The density and mean nearest-neighbour distance of crystals of four elements

For 9 crystals of four elements, we calculated the density and mean nearest-neighbour distance with PBE, using SIESTA 5.4.2, and gathered the results in the table. The average atomic mass comes from the chemical formula rather than from the calculations.

| crystal | structure | density (g/cm³) | mean atomic mass (u) | mean nearest-neighbour distance (Å) |
|---|---|---|---|---|
| K2InAuCl6 | Fm-3m | 3.4 | 60.27 | 2.8222 |
| NaPdPtSb | P3m1 | 8.6 | 111.56 | 2.7406 |
| ZrHf2SiSe8 | Cm | 5.5 | 92.34 | 2.5411 |
| Li2TaNbS6 | R-3 | 4.2 | 48.01 | 2.4551 |
| AlGaHg2S4 | I-4 | 5.3 | 78.27 | 2.4496 |
| Zr2Hf2CN3 | Cm | 10.1 | 74.18 | 2.2811 |
| BaSr3In4O10 | P1 | 5.7 | 56.64 | 2.2118 |
| Ba2FeNiF8 | Cm | 4.9 | 45.10 | 2.1352 |
| YAlIn2O6 | R3 | 5.8 | 44.15 | 2.0360 |

No crystal in the table exceeds the mean nearest-neighbour distance of K2InAuCl6, at 2.8222 Å, and none falls below that of YAlIn2O6, at 2.0360 Å. There is a clear tendency here for a higher mean atomic mass to come with a larger mean nearest-neighbour distance.

The trend does not hold for ZrHf2SiSe8 and K2InAuCl6. With 92.34 u against 60.27 u, ZrHf2SiSe8 is the one whose mean atomic mass is higher, but its mean nearest-neighbour distance is smaller (2.5411 Å against 2.8222 Å). Likewise, Zr2Hf2CN3 has a higher mean atomic mass than Li2TaNbS6 (74.18 u and 48.01 u respectively), yet its mean nearest-neighbour distance is smaller: 2.2811 Å, compared with 2.4551 Å for Li2TaNbS6.

Keep in mind that some of these crystals exist only on paper, and calculations like these cannot show whether all of them can be made.